**Table of band gap, ionisation energy and electron affinity for films that contain magnesium**

This table gives calculated values of the band gap, ionisation energy and electron affinity for 8 films that contain magnesium. The calculations were carried out with HSE06@PBE in GPAW. All structures had first been relaxed using PBEsol, and these calculations start from the relaxed geometries.

| crystal | crystal structure | film | band gap (eV) | ionisation energy (eV) | electron affinity (eV) |
|---|---|---|---|---|---|
| Mg2Si(111) | antifluorite | 14.6 Å | 0.894 | 3.52 | 2.63 |
| MgSiP2(010) | Pna2_1 | 8.1 Å | 2.318 | 6.09 | 3.77 |
| MgZn2SnO4(010) | – | 11 Å, Sn at the surface | 2.946 | 6.10 | 3.15 |
| MgZnCd2S4(11-20) | P3m1 | 10.0 Å | 3.122 | 6.72 | 3.60 |
| MgCdSeS(11-20) | R3m | 4.2 Å | 3.538 | 6.86 | 3.32 |
| MgO(11-20) | wurtzite | 8.3 Å | 4.685 | 6.96 | 2.27 |
| Mg3H2Cl4(100) | I4/mmm | 10.9 Å | 5.385 | 8.31 | 2.92 |
| MgF2(110) | rutile | 13.1 Å | 8.245 | 10.77 | 2.52 |

Every crystal occupies the same position whether the list is ordered by ionisation energy or by band gap. Among the crystals in the table, MgF2(110) has the largest band gap, at 8.245 eV, and Mg2Si(111) the smallest, at 0.894 eV.